We have now calculated the mean nearest-neighbour distance and formation energy for 10 crystals that contain niobium, using PET-OMat-S in UPET 0.3.1, and the results are collected in the table.

<table>
<tr><th>crystal</th><th>mean nearest-neighbour distance (Å)</th><th>formation energy (eV/atom)</th></tr>
<tr><td>Ti3Nb3SiGe2 (P-62m)</td><td>2.6127</td><td>-0.6324</td></tr>
<tr><td>RbNaNbSe2 (P3m1)</td><td>2.8653</td><td>-0.6102</td></tr>
<tr><td>Nb4Co4SiGe3 (P-43m)</td><td>2.4599</td><td>-0.5187</td></tr>
<tr><td>NbMoN (P3m1)</td><td>2.1311</td><td>-0.4663</td></tr>
<tr><td>NbMoSi2Ge2 (F222)</td><td>2.5905</td><td>-0.3196</td></tr>
<tr><td>HfNb2C (P6_3/mmc)</td><td>2.4403</td><td>-0.3101</td></tr>
<tr><td>Nb3Ge (Pm-3n)</td><td>2.6621</td><td>-0.2875</td></tr>
<tr><td>NbAl6W (Cmmm)</td><td>2.7049</td><td>-0.2785</td></tr>
<tr><td>KNbCuN2 (P-4m2)</td><td>2.2496</td><td>-0.2464</td></tr>
<tr><td>NbAlAgRu (I-4m2)</td><td>2.7137</td><td>-0.0062</td></tr>
</table>

At the top end of the formation energy column is NbAlAgRu (-0.0062 eV/atom), and at the bottom end is Ti3Nb3SiGe2 (-0.6324 eV/atom). We see no clear relation between the mean nearest-neighbour distance and the formation energy in this table. The mean formation energy is -0.4902 eV/atom among the 3 crystals that contain silicon and -0.3150 eV/atom among those that don't. Whether all of these crystals can be made is not something these calculations tell us, and some are known only on paper.